Values of elastic constant C11, heat capacity at 300 K, Young's modulus and elastic constant C12 were calculated for 13 crystals of space group F-43m using PET-OMAD-S in UPET and are tabulated here.

```
crystal   C11 (GPa)  isobaric heat capacity at 300 K (J/(K·mol of atoms))  Young's modulus (GPa)  C12 (GPa)
Na2LiPb          21                                                  25.6                  18.31      16.63
HfTeS            53                                                  23.8                  41.54      28.70
Na2AuSn          56                                                  26.0                  43.55      37.66
Li2InAg          58                                                  23.6                  49.94      44.49
Li2AgSn          61                                                  23.5                  58.35      47.50
WTeS             92                                                  23.0                  64.24      54.71
Li2AlAg          67                                                  22.6                  68.35      45.10
MgAgPdSn        108                                                  25.3                  69.73      92.86
Li2GaPd          88                                                  22.5                  73.54      65.29
Li2AgGe          71                                                  23.2                  73.57      51.90
Li2AlPt         112                                                  21.6                  99.04      73.92
LiMgPtSn        111                                                  23.5                 102.56      80.32
Be5Pt           371                                                  17.4                 333.79      63.79
```

Of the crystals in the table, Na2AuSn has the highest heat capacity at 300 K, at 26.0 J/(K·mol of atoms), and Be5Pt has the lowest heat capacity at 300 K, at 17.4 J/(K·mol of atoms). Ranked by heat capacity at 300 K, the crystals largely fall in the reverse order in Young's modulus, but the match is not exact. LiMgPtSn is an exception to this: its heat capacity at 300 K is higher than that of Li2AlAg (23.5 J/(K·mol of atoms) against 22.6 J/(K·mol of atoms)), yet its Young's modulus is higher (102.56 GPa against 68.35 GPa). The tendency also fails for MgAgPdSn relative to Li2AgSn. The heat capacity at 300 K of MgAgPdSn is higher (25.3 J/(K·mol of atoms) compared with 23.5 J/(K·mol of atoms)), whereas its Young's modulus is higher, with 69.73 GPa compared with 58.35 GPa. Of the crystals listed, 3 contain platinum. Their mean heat capacity at 300 K is 20.8 J/(K·mol of atoms), while the others average 23.9 J/(K·mol of atoms).